Calculations with TPSS in VASP supplied the Fermi velocity and lattice parameter a shown below for 6 crystals of space group R3m.

| crystal | mean Fermi velocity (×10⁵ m/s) | a (Å) |
|---|---|---|
| ZrVCN | 4.0 | 3.1233 |
| InBSb2 | 4.5 | 4.1315 |
| B2SbN | 4.6 | 3.2303 |
| RuSnAs2 | 4.6 | 4.0623 |
| SiGeSn2 | 4.7 | 4.2986 |
| SiPb3 | 6.0 | 4.6468 |

The Fermi velocity ranges from 4.0 ×10⁵ m/s for ZrVCN to 6.0 ×10⁵ m/s for SiPb3. A higher Fermi velocity generally goes with a larger lattice parameter a in this table, with some exceptions. One exception is B2SbN: its Fermi velocity of 4.6 ×10⁵ m/s is higher than the 4.5 ×10⁵ m/s of InBSb2, but its lattice parameter a, 3.2303 Å, is smaller than that of InBSb2, 4.1315 Å.